### Calculated density of states near the Fermi level and maximum shift of a host atom of point defects in crystals that contain palladium

Below are 7 point defects in crystals that contain palladium with their density of states near the Fermi level and maximum shift of a host atom. We computed them with LDA, using the unnamed plane-wave code.

\begin{tabular}{lrrrr}
\hline
crystal & crystal structure & defect & DOS within 0.4 eV of the Fermi level (states/eV per atom) & max. shift of a host atom (Å) \\
\hline
Pd2Si & P-62m & Pd vacancy (4-fold site), cell of 26 atoms & 0.220 & 0.234 \\
PdPtSiGe & Pm & Ge vacancy (next to 4 Pd, 2 Pt and 2 Si), cell of 31 atoms & 0.252 & 0.092 \\
NiPdSi & P-62m & Si-on-Ni antisite, cell of 27 atoms & 0.267 & 0.248 \\
CoPd2RuSi8 & P2/m & Si-on-Pd antisite (site 1 of 2), cell of 24 atoms & 0.323 & 0.056 \\
Cu3Au4PdSn4 & C2/m & Pd-on-Cu antisite (site 1 of 3), cell of 36 atoms & 0.336 & 0.167 \\
Co3PdSi8 & Cmmm & Si vacancy (next to 4 Co and 6 Si), cell of 23 atoms & 0.376 & 0.149 \\
CoPdTe4 & P2/m & Pd-on-Co antisite, −1.6\% biaxial strain in the (001) plane, cell of 24 atoms & 0.434 & 0.160 \\
\hline
\end{tabular}

Across the table, the maximum shift of a host atom ranges from 0.056 Å for the Si-on-Pd antisite in CoPd2RuSi8 to 0.248 Å for the Si-on-Ni antisite in NiPdSi. The density of states near the Fermi level and the maximum shift of a host atom show no clear relation in this table. For the 3 crystals that contain cobalt, the maximum shift of a host atom averages 0.122 Å. The remaining crystals average 0.185 Å.